The following density and mean nearest-neighbour distance values were obtained from VASP calculations with rSCAN. The set comprised 12 crystals of the CsCl type. The mean atomic mass listed was obtained from the formula of each crystal.

```
crystal  density (g/cm³)  mean nearest-neighbour distance (Å)  mean atomic mass (u)
KCl                2.330                                 3.26                  37.3
LaZn               6.442                                 3.25                 102.1
YAg                6.854                                 3.14                  98.4
LiPb               7.959                                 3.07                 107.1
ZrSi               5.458                                 2.87                  59.7
HfRu              13.873                                 2.79                 139.8
ScRh               7.401                                 2.78                  73.9
WMo               14.833                                 2.73                 139.9
IrMo              15.623                                 2.71                 144.1
VCu                7.529                                 2.54                  57.2
ZnCu               8.588                                 2.53                  64.5
FeCo               8.389                                 2.45                  57.4
```

In most cases, the crystals with the higher density showed the smaller mean nearest-neighbour distance. Against the tendency, HfRu shows a higher density than VCu (13.873 g/cm³ vs. 7.529 g/cm³), while its mean nearest-neighbour distance is larger (2.79 Å vs. 2.54 Å). KCl came out with the largest mean nearest-neighbour distance, 3.26 Å. At the other end, FeCo gave 2.45 Å.